### Density of states near the Fermi level and work function for a set of films with (111) faces

For this exercise we took 6 films with (111) faces and calculated their density of states near the Fermi level and work function with PBEsol+SOC, using GPAW 26.7.0. The results are in the table. As a first step, done beforehand, the crystal structures had been relaxed with PBE.

<table>
<tr><th>crystal</th><th>crystal structure</th><th>film</th><th>DOS within 0.2 eV of the Fermi level (states/eV per atom)</th><th>work function (eV)</th></tr>
<tr><td>GaAuGe(111)</td><td>–</td><td>7 Å, Ge at the surface</td><td>0.48</td><td>4.519</td></tr>
<tr><td>AlGaAu(111)</td><td>–</td><td>7 Å, Al at the surface</td><td>0.42</td><td>4.243</td></tr>
<tr><td>Ga2Au(111)</td><td>–</td><td>7 Å, Ga at the surface</td><td>0.42</td><td>4.198</td></tr>
<tr><td>Mo(111)</td><td>bcc</td><td>7.3 Å</td><td>1.00</td><td>4.166</td></tr>
<tr><td>MgCd3(111)</td><td>–</td><td>10 Å, Cd at the surface</td><td>0.45</td><td>4.026</td></tr>
<tr><td>GaInAu(111)</td><td>–</td><td>7 Å, In at the surface</td><td>0.42</td><td>3.917</td></tr>
</table>

Sorting the crystals by density of states near the Fermi level did not put the work function in any clear order.